### Table of minimum optical phonon frequency, band gap and refractive index for crystals that contain gallium

For 12 crystals that contain gallium, PBEsol calculations in VASP yield the minimum optical phonon frequency, band gap and refractive index shown in the table.

| crystal | structure | min. optical phonon at Γ (cm⁻¹) | band gap (eV) | long-wavelength refractive index |
|---|---|---|---|---|
| AlGa2InP4 | Amm2 | 60.3 | 1.1 | 3.2 |
| Ga2CS | P3m1 | 99.1 | 1.1 | 2.9 |
| GaSe | Pnnm | 47.4 | 1.1 | 3.0 |
| GaAlP2 | Pmc2_1 | 72.8 | 1.3 | 3.1 |
| AlGaInN3 | C2/m | 111.8 | 1.4 | 2.8 |
| Al4GaP5 | R3m | 65.2 | 1.4 | 3.0 |
| GaInCdS4 | P222 | 56.7 | 1.5 | 2.5 |
| Ga2InB2N5 | I-4m2 | 97.1 | 1.6 | 2.5 |
| Ga2O3 | P3_121 | 76.8 | 1.7 | 1.9 |
| GaAl3N4 | Pm-3m | 226.6 | 1.8 | 2.4 |
| AlGa2N3 | P6_3mc | 79.8 | 2.5 | 2.3 |
| Li2GaInO4 | P2/m | 38.6 | 2.8 | 2.0 |

At 3.2, the refractive index of AlGa2InP4 is the highest in the set. Ga2O3 has the lowest, 1.9. A larger band gap usually goes with a lower refractive index in this set. One exception is GaAlP2 compared with Ga2CS. Its band gap is larger (1.3 eV against 1.1 eV), while its refractive index is higher (3.1 against 2.9). The tendency also fails for AlGa2N3 relative to Ga2O3. The band gap of AlGa2N3 is larger, at 2.5 eV against 1.7 eV, but its refractive index is higher, at 2.3 against 1.9. Crystals that contain phosphorus, 3 in all, average 3.1 in refractive index, against 2.5 for the remainder.